In the following table, 9 crystals that contain cadmium are compared by their transverse speed of sound, linear thermal expansion coefficient at 300 K and Grüneisen parameter. These values come from calculations with PET-OMAD-S in UPET.

| crystal | structure | transverse speed of sound (km/s) | linear thermal expansion at 300 K (×10⁻⁶/K) | Grüneisen parameter at 300 K |
|---|---|---|---|---|
| Ca3CdF8 | Pm-3m | 3.069 | 19.22 | 1.92 |
| TiCd2SnO6 | R3 | 2.568 | 9.16 | 1.46 |
| CdSnO3 | R-3 | 2.406 | 9.05 | 1.41 |
| ZnCd2S3 | P3m1 | 2.111 | 4.87 | 0.56 |
| ZnCdSe2 | P3m1 | 1.886 | 6.88 | 0.72 |
| ZnCd2Te3 | I-4m2 | 1.696 | 4.93 | 0.50 |
| ZnCd2Te2Se | P3m1 | 1.672 | 7.47 | 0.75 |
| MgCd2Se3 | P3m1 | 1.659 | 3.97 | 0.41 |
| MgCd3Te4 | P-43m | 1.508 | 5.63 | 0.55 |

The linear thermal expansion coefficient at 300 K and the Grüneisen parameter seem to follow each other: in most cases, a crystal with a larger linear thermal expansion coefficient at 300 K also has a larger Grüneisen parameter. ZnCd2Te3 and ZnCd2S3 go against this tendency. ZnCd2Te3 has the larger linear thermal expansion coefficient at 300 K of the two (4.93 ×10⁻⁶/K against 4.87 ×10⁻⁶/K), but its Grüneisen parameter (0.50) is smaller than that of ZnCd2S3 (0.56). Of the crystals in the table, Ca3CdF8 has the largest linear thermal expansion coefficient at 300 K, at 19.22 ×10⁻⁶/K, and MgCd2Se3 has the smallest linear thermal expansion coefficient at 300 K, at 3.97 ×10⁻⁶/K.